### Band gap and effective electron mass of crystals that contain chlorine

Below are the band gap and effective electron mass of 12 crystals that contain chlorine. They come from WC calculations in GPAW. Structural relaxation was done separately, with r2SCAN.

| crystal | band gap (eV) | electron mass (mₑ) |
|---|---|---|
| Cd4CCl4 (I4/mmm) | 0.39 | 0.118 |
| Bi4Se4I3Cl (Pm) | 1.41 | 0.353 |
| BiSeCl (Pnma) | 1.58 | 0.358 |
| Bi4Se4ICl3 (Pm) | 1.38 | 0.375 |
| Tl2CdCl4 (I4/mmm) | 2.69 | 0.393 |
| Bi2Se2ICl (Pmn2_1) | 1.39 | 0.455 |
| K2SnCl6 (Fm-3m) | 2.41 | 0.468 |
| Tl2SnCl6 (Fm-3m) | 2.40 | 0.473 |
| K2CdCl4 (I4/mmm) | 3.13 | 0.508 |
| Cs2CdCl4 (I4/mmm) | 3.03 | 0.510 |
| Cs2SnCl6 (Fm-3m) | 2.67 | 0.609 |
| CaCl2 (rutile) | 5.20 | 0.917 |

A trend links the two properties. When the effective electron mass is larger, the band gap is usually larger as well. An exception is Tl2SnCl6. Its effective electron mass of 0.473 mₑ is larger than the 0.393 mₑ of Tl2CdCl4. Its band gap of 2.40 eV is smaller than the 2.69 eV of Tl2CdCl4. Bi4Se4ICl3 and Bi4Se4I3Cl also break the trend. Bi4Se4ICl3 has the larger effective electron mass (0.375 mₑ vs. 0.353 mₑ), yet its band gap is smaller than that of Bi4Se4I3Cl (1.38 eV vs. 1.41 eV). The largest effective electron mass in the table belongs to CaCl2 (0.917 mₑ). The smallest effective electron mass belongs to Cd4CCl4 (0.118 mₑ). Measured band gaps are usually larger than those calculated with WC.